### Surface energy and minimum direct gap for a set of films with (001) faces

All values in the table below are results of calculations with PBEsol in CP2K 2026.2. They give the surface energy and minimum direct gap of 10 films with (001) faces.

| crystal | crystal structure | film | surface energy (J/m²) | minimum direct gap (eV) |
|---|---|---|---|---|
| HfO2(001) | rutile | 8.0 Å | 2.33 | 3.362 |
| ZrNF(001) | P2_1/c | 10.6 Å | 2.12 | 1.779 |
| Al2SiO5(001) | Cmcm | 4.5 Å | 1.95 | 2.927 |
| LiScO2(001) | P4_12_12 | 6.6 Å | 1.29 | 3.501 |
| ZrGeO4(001) | I4_1/a | 7.9 Å | 1.11 | 3.703 |
| LiInO2(001) | I4_1/amd | 7.0 Å | 0.87 | 1.464 |
| TiO2(001) | C2/m | 6.3 Å | 0.57 | 2.772 |
| Hg2As3I(001) | C2/c | 4.2 Å | 0.30 | 1.442 |
| TaCuS3(001) | Pnma | 17.5 Å | 0.26 | 0.300 |
| PbTe(001) | rock salt | 13.1 Å | 0.23 | 0.892 |

The highest surface energy in the table belongs to HfO2(001), with 2.33 J/m², and the lowest to PbTe(001), with 0.23 J/m². The surface energy and the minimum direct gap tend to rise together across the table. An exception is ZrNF(001) compared with ZrGeO4(001). Although ZrNF(001) has the higher surface energy, 2.12 J/m² against 1.11 J/m², its minimum direct gap of 1.779 eV is smaller than the 3.703 eV of ZrGeO4(001).